Gap between filled and empty levels and maximum atomic spin moment of point defects in crystals that contain caesium

Below are the gap between filled and empty levels and maximum atomic spin moment of 8 point defects in crystals that contain caesium. We calculated them with PBEsol, using Quantum ESPRESSO 7.5.

| crystal | crystal structure | defect | gap between filled and empty levels (eV) | max. spin moment of an atom (μB) |
|---|---|---|---|---|
| Cs2LiInCl6 | Fm-3m | 16.7% O | 0.00 | 0.658 |
| CsRbMnF6 | F-43m | Sb-doped, cell of 36 atoms | 0.00 | 2.653 |
| Cs2ClF | R-3m | Cs vacancy, −1.2% biaxial strain in the (0001) plane, cell of 27 atoms | 0.00 | 0.160 |
| CsRbSnI6 | F-43m | Rb vacancy, cell of 35 atoms | 0.00 | 0.030 |
| Cs2NiO2 | I4/mmm | Ni interstitial, cell of 26 atoms | 0.08 | 1.259 |
| Cs2PdF6 | Fm-3m | Au-doped, cell of 36 atoms | 0.54 | 0.362 |
| Cs2TiF6 | P-3m1 | 5.56% O | 0.83 | 0.750 |
| CsAgO | I4/mmm | 25% Pb | 0.24 | 0.043 |

The largest maximum atomic spin moment belongs to Sb-doped CsRbMnF6, with 2.653 μB. The smallest maximum atomic spin moment belongs to the Rb vacancy in CsRbSnI6, with 0.030 μB. There is no clear link between gap between filled and empty levels and maximum atomic spin moment in this table.